The band gaps shown below were computed for 17 crystals that contain oxygen using PBEsol in FLEUR. The geometries were taken from an earlier relaxation with PBE. The mean atomic mass simply reflects the formula of each crystal and is not a calculated result.

| crystal | structure | mean atomic mass (u) | band gap (eV) |
|---|---|---|---|
| Ba2HfReO6 | P4/mmm | 74 | 0.000 |
| CoAgO2 | R-3m | 50 | 0.000 |
| Ba2HfVO6 | P4/mmm | 60 | 0.000 |
| VO2 | rutile | 28 | 0.000 |
| CuBiO2 | R-3m | 76 | 0.000 |
| TaFePb2O6 | Fm-3m | 75 | 0.240 |
| MgZn3O4 | Pmc2_1 | 36 | 1.120 |
| LiRhO2 | Fd-3m | 35 | 1.255 |
| LaGaO3 | P6_3/mmc | 51 | 2.478 |
| Ge2N2O | Cmc2_1 | 38 | 2.528 |
| PbZrO3 | R3m | 69 | 3.009 |
| Sr2Bi2BrClO4 | Amm2 | 77 | 3.178 |
| Al2O3 | Pnnm | 20 | 3.334 |
| AlGaO3 | R-3 | 29 | 3.677 |
| Sr2ZrSnO6 | I4/m | 48 | 3.812 |
| LaLuO3 | P2_1/m | 72 | 3.815 |
| Ba2SrZr2SnO9 | P3m1 | 54 | 3.837 |

There is no evident connection here between the band gap and the mean atomic mass.